**Calculated density, shear modulus and bulk modulus of crystals that contain indium**

The table lists the density, shear modulus and bulk modulus of 12 crystals that contain indium, calculated with SevenNet-l3i5 in SevenNet.

```
crystal             density (g/cm³)  shear modulus (GPa)  bulk modulus (GPa)
AlGaIn3P5 (Cm)                  4.1                37.31                60.9
Al2GaInSb2As2 (C2)              4.7                22.29                52.6
Al2Ga2InSb4As (Cm)              4.8                18.42                42.4
AlGaInSb3 (P3m1)                4.9                15.35                34.6
GaInSbP (R3m)                   5.0                24.92                44.2
AlGa2InSb2As2 (Cm)              5.0                21.36                47.5
In2SiGeO7 (Cm)                  5.2                50.49               132.4
Al2In4Sb3N3 (Cm)                5.9                12.17                39.4
Sc2GaInN4 (Cmmm)                6.0               104.39               185.7
Y4In3Cu (Im-3m)                 6.2                16.93                61.0
In2Ni6BiSb (Pmm2)               9.3                21.83               110.6
In2Cu9Au (P3m1)                 9.6                23.72               107.1
```

For most crystals in the table, a higher bulk modulus is accompanied by a higher shear modulus. One deviation is found for Y4In3Cu and GaInSbP. The bulk modulus is 61.0 GPa for Y4In3Cu and 44.2 GPa for GaInSbP, while the shear modulus is 16.93 GPa and 24.92 GPa, so the shear modulus of Y4In3Cu is lower despite its higher bulk modulus.